The values in the following table, the defect formation energy, outward shift of the neighbours and maximum shift of a host atom of 16 point defects in crystals that contain tungsten, were obtained from PBEsol calculations in VASP.

```json
[
  {"crystal": "TaW2MoN4", "crystal structure": "P3m1", "defect": "Ta vacancy, cell of 31 atoms", "defect formation energy (eV)": 0.801, "mean outward shift of neighbours (Å)": -0.24, "max. shift of a host atom (Å)": 1.48},
  {"crystal": "TiIr2WO8", "crystal structure": "Cmm2", "defect": "O vacancy (site 4 of 4), cell of 23 atoms", "defect formation energy (eV)": 3.955, "mean outward shift of neighbours (Å)": -0.07, "max. shift of a host atom (Å)": 0.29},
  {"crystal": "W2Si3Ge", "crystal structure": "Pm", "defect": "W vacancy (next to 1 Ge and 9 Si), cell of 23 atoms", "defect formation energy (eV)": 3.042, "mean outward shift of neighbours (Å)": -0.06, "max. shift of a host atom (Å)": 0.13},
  {"crystal": "TaW3", "crystal structure": "Fm-3m", "defect": "W vacancy (next to 4 Ta and 4 W), cell of 31 atoms", "defect formation energy (eV)": 3.787, "mean outward shift of neighbours (Å)": -0.05, "max. shift of a host atom (Å)": 0.10},
  {"crystal": "TiNbW2Si4", "crystal structure": "Pmm2", "defect": "W vacancy (next to 6 Si, 4 Ti and 2 W), cell of 31 atoms", "defect formation energy (eV)": 1.636, "mean outward shift of neighbours (Å)": -0.05, "max. shift of a host atom (Å)": 0.11},
  {"crystal": "Ti2Al9W", "crystal structure": "P4/mmm", "defect": "Al vacancy (site 4 of 4), cell of 23 atoms", "defect formation energy (eV)": 1.466, "mean outward shift of neighbours (Å)": -0.02, "max. shift of a host atom (Å)": 0.11},
  {"crystal": "ZrW2", "crystal structure": "cubic Laves", "defect": "Zr vacancy, cell of 23 atoms", "defect formation energy (eV)": 6.097, "mean outward shift of neighbours (Å)": -0.01, "max. shift of a host atom (Å)": 0.02},
  {"crystal": "WMoSi3Ge", "crystal structure": "P4mm", "defect": "W-on-Ge antisite, cell of 24 atoms", "defect formation energy (eV)": 2.847, "mean outward shift of neighbours (Å)": 0.00, "max. shift of a host atom (Å)": 0.03},
  {"crystal": "TaWMoP3", "crystal structure": "Amm2", "defect": "W-on-Mo antisite, cell of 30 atoms", "defect formation energy (eV)": 0.489, "mean outward shift of neighbours (Å)": 0.00, "max. shift of a host atom (Å)": 0.00},
  {"crystal": "Re3WB8", "crystal structure": "Imm2", "defect": "Re vacancy (site 2 of 2), cell of 23 atoms", "defect formation energy (eV)": 5.815, "mean outward shift of neighbours (Å)": 0.00, "max. shift of a host atom (Å)": 0.05},
  {"crystal": "W3MoSi8", "crystal structure": "P2/m", "defect": "W-on-Si antisite (site 3 of 4), cell of 24 atoms", "defect formation energy (eV)": 4.009, "mean outward shift of neighbours (Å)": 0.02, "max. shift of a host atom (Å)": 0.09},
  {"crystal": "TiWN", "crystal structure": "P3m1", "defect": "W vacancy, cell of 26 atoms", "defect formation energy (eV)": 2.123, "mean outward shift of neighbours (Å)": 0.03, "max. shift of a host atom (Å)": 0.06},
  {"crystal": "TaWMoN3", "crystal structure": "Pmn2_1", "defect": "Mo vacancy, cell of 23 atoms", "defect formation energy (eV)": -0.628, "mean outward shift of neighbours (Å)": 0.03, "max. shift of a host atom (Å)": 0.08},
  {"crystal": "W2Mo2Si5Ge3", "crystal structure": "Pm", "defect": "Ge-on-Mo antisite (next to 3 Ge and 7 Si), cell of 24 atoms", "defect formation energy (eV)": 5.121, "mean outward shift of neighbours (Å)": 0.06, "max. shift of a host atom (Å)": 0.15},
  {"crystal": "Ti7WN8", "crystal structure": "P-3m1", "defect": "Ti vacancy (site 1 of 3), cell of 31 atoms", "defect formation energy (eV)": 3.597, "mean outward shift of neighbours (Å)": 0.08, "max. shift of a host atom (Å)": 0.21},
  {"crystal": "Rb2WCl6", "crystal structure": "Fm-3m", "defect": "W vacancy, cell of 35 atoms", "defect formation energy (eV)": 2.910, "mean outward shift of neighbours (Å)": 0.48, "max. shift of a host atom (Å)": 0.53}
]
```

The outward shift of the neighbours ranges from −0.24 Å for the Ta vacancy in TaW2MoN4 up to 0.48 Å for the W vacancy in Rb2WCl6. In this table, the maximum shift of a host atom and the outward shift of the neighbours show no clear relation to each other. The defect energies are for neutral defects, with atoms exchanged with the pure elements.